### Calculated electron affinity, minimum direct gap and ionisation energy for films that contain zinc

We run PBE+D3(BJ) calculations in GPAW on 6 films that contain zinc and collect their electron affinity, minimum direct gap and ionisation energy in the table below. Before these calculations, we relax the crystal structures with a different method, LDA.

```
crystal         crystal structure                     film  electron affinity (eV)  minimum direct gap (eV)  ionisation energy (eV)
MgZn2S3(010)                    –   12 Å, S at the surface                   3.254                      2.7                     6.0
ZnCdHgS3(010)                Imm2                    7.9 Å                   4.318                      1.4                     5.7
ZnCdSe2(11-20)                R3m                    8.1 Å                   3.960                      1.7                     5.7
MgZn2SeS2(010)                  –  12 Å, Se at the surface                   3.299                      2.3                     5.6
ZnSnP2(110)                 I-42d                    7.9 Å                   4.465                      1.1                     5.1
MgZn2TeS2(010)                  –  12 Å, Te at the surface                   3.239                      1.3                     4.5
```

The minimum direct gap runs from 1.1 eV for ZnSnP2(110) up to 2.7 eV for MgZn2S3(010). The table shows a clear tendency. Crystals whose ionisation energy is higher mostly have a minimum direct gap that is larger too.

Take ZnCdHgS3(010) and MgZn2SeS2(010). The ionisation energy of ZnCdHgS3(010) is higher, 5.7 eV against 5.6 eV, but its minimum direct gap, 1.4 eV, is smaller than that of MgZn2SeS2(010), 2.3 eV. If we split the table, the 3 crystals that contain magnesium average 2.1 eV in minimum direct gap, while the rest average 1.4 eV.